### Calculated effective electron mass and static permittivity for crystals that contain hafnium

Table of effective electron mass and static permittivity, calculated with PBEsol in VASP, covering 11 crystals that contain hafnium.

```
crystal    structure  electron mass (mₑ)  static relative permittivity
Hf3SnO8        I-42m                0.67                            74
Zr3HfO8         Pmm2                0.79                            52
Hf2AgN3         R-3m                0.44                            33
ZrHfO4          Pmmm                0.75                            30
HfSiSn2O8       Immm                0.30                            25
HfO2            Pbcn                0.95                            22
HfGeO4      I4_1/amd                0.45                            14
BaHfN2           R3m                0.37                            12
Mg4HfN4        P-43m                0.38                            11
YHf2InO7          C2                0.55                            10
ZrHfSe2S2         C2                1.05                             8
```

Between the static permittivity and the effective electron mass there is no clear connection in this set. The largest effective electron mass in the table is that of ZrHfSe2S2 (1.05 mₑ), the smallest that of HfSiSn2O8 (0.30 mₑ).